# Results for point defects in crystals that contain oxygen: maximum atomic spin moment and maximum gap near the Fermi level

For 10 point defects in crystals that contain oxygen, the maximum atomic spin moment and maximum gap near the Fermi level were computed at the RPBE level in GPAW and are listed here. Structure relaxation had been done in advance, with PBE.

| crystal | crystal structure | defect | max. spin moment of an atom (μB) | max. gap near the Fermi level (eV) |
|---|---|---|---|---|
| Zr3HfO8 | Amm2 | Lu-doped, cell of 24 atoms | 0.051 | 4.2 |
| Pt3PO4F3 | R3 | 12.5% N | 0.148 | 0.7 |
| AlInO3 | R32 | Pb-doped, cell of 40 atoms | 0.195 | 1.1 |
| KBe2BO3F2 | R32 | Ge-doped, cell of 36 atoms | 0.205 | 3.7 |
| YAl3O6 | C2/m | Al vacancy (6-fold site), cell of 29 atoms | 0.260 | 4.6 |
| In2CdO4 | spinel | Cd vacancy, cell of 27 atoms | 0.286 | 0.9 |
| Y2TaNbO8 | C2 | Y vacancy (site 1 of 2), cell of 23 atoms | 0.363 | 3.1 |
| TiMoBi2O8 | C2 | Ti-on-Bi antisite (site 2 of 2), cell of 24 atoms | 0.539 | 1.7 |
| HfO2 | P4_2/nmc | Ta-doped, cell of 24 atoms | 0.703 | 3.8 |
| AlNi2SbO6 | R3 | Ni vacancy (site 1 of 2), cell of 39 atoms | 1.546 | 0.8 |

Sorting the crystals by maximum gap near the Fermi level did not bring the maximum atomic spin moment into any clear order. At the top of the range for maximum atomic spin moment was the Ni vacancy in AlNi2SbO6 with 1.546 μB. At the bottom was Lu-doped Zr3HfO8 with 0.051 μB.